### Maximum atomic spin moment and gap between filled and empty levels of point defects in crystals that contain tungsten from calculation

For 7 point defects in crystals that contain tungsten, we calculated the maximum atomic spin moment and gap between filled and empty levels with PBEsol, using SIESTA. The results are given below. All structures used here were relaxed beforehand with r2SCAN.

| crystal | crystal structure | defect | max. spin moment of an atom (μB) | gap between filled and empty levels (eV) |
|---|---|---|---|---|
| SrWO4 | I4_1/a | W vacancy, cell of 23 atoms | 1.486 | 1.694 |
| WSnO4 | P2_13 | Ga-doped, cell of 24 atoms | 0.617 | 0.903 |
| Sc3Al3WO12 | R3 | Al vacancy, cell of 37 atoms | 0.671 | 0.816 |
| ZnWO4 | P2/c | 12.5% N | 0.666 | 0.410 |
| BaWO4 | I4_1/a | N-doped, cell of 24 atoms | 0.658 | 0.323 |
| HfWO5 | Cc | Nb-doped, cell of 28 atoms | 0.545 | 0.239 |
| CaWO4 | I4_1/a | Bi-doped, cell of 48 atoms | 0.248 | 0.000 |

The largest gap between filled and empty levels in the set belongs to the W vacancy in SrWO4, at 1.694 eV, while Bi-doped CaWO4 has the smallest gap between filled and empty levels, at 0.000 eV. A larger gap between filled and empty levels is, in most cases, accompanied by a larger maximum atomic spin moment. The trend does not hold for Ga-doped WSnO4 and ZnWO4 with 12.5% N. Although the gap between filled and empty levels of Ga-doped WSnO4 is larger (0.903 eV compared with 0.410 eV), its maximum atomic spin moment is smaller, at 0.617 μB against 0.666 μB.